The volume per atom, formation energy, minimum direct gap and lattice parameter c of 14 crystals with the wurtzite structure are given below. These values come from calculations with r2SCAN+rVV10 in VASP 6.6.1.

```
crystal  volume per atom (Å³)  formation energy (eV/atom)  minimum direct gap (eV)   c (Å)
InAs                    28.18                      -0.351                    0.168  7.0603
SiSn                    27.12                       0.170                    0.431  6.9819
AlAs                    22.74                      -0.601                    2.286  6.5763
GaAs                    22.54                      -0.425                    1.001  6.5705
ZnSe                    22.49                      -0.820                    1.918  6.5548
SiGe                    21.27                       0.037                    0.778  6.4512
SnSe                    33.54                      -0.271                    0.814  6.1014
BeS                     14.41                      -1.274                    5.615  5.6570
PbO                     21.10                      -1.057                    2.146  5.5225
SnO                     19.71                      -0.879                    1.464  5.3833
GeC                     12.02                       0.328                    3.235  5.3189
BP                      11.60                      -0.490                    2.931  5.2848
ZnO                     11.79                      -1.692                    1.180  5.2075
BN                       5.90                      -1.407                    8.943  4.2089
```

A tendency appears when we sort by the lattice parameter c. As the lattice parameter c becomes larger, the volume per atom mostly becomes larger. An exception to the trend: AlAs has a larger lattice parameter c than SnSe (6.5763 Å against 6.1014 Å), but a smaller volume per atom (22.74 Å³ against 33.54 Å³). Look at the column for the lattice parameter c. Its largest entry, 7.0603 Å, is that of InAs. Its smallest entry, 4.2089 Å, is that of BN. Take AlAs 6.5763 Å, GaAs 6.5705 Å, InAs 7.0603 Å. From one member to the next, a single element is replaced by the one below it in its group. The lattice parameter c rises at some steps and falls at others. Split the table into two groups. The 3 crystals that contain arsenic have a mean lattice parameter c of 6.7357 Å. The others have a mean of 5.6975 Å.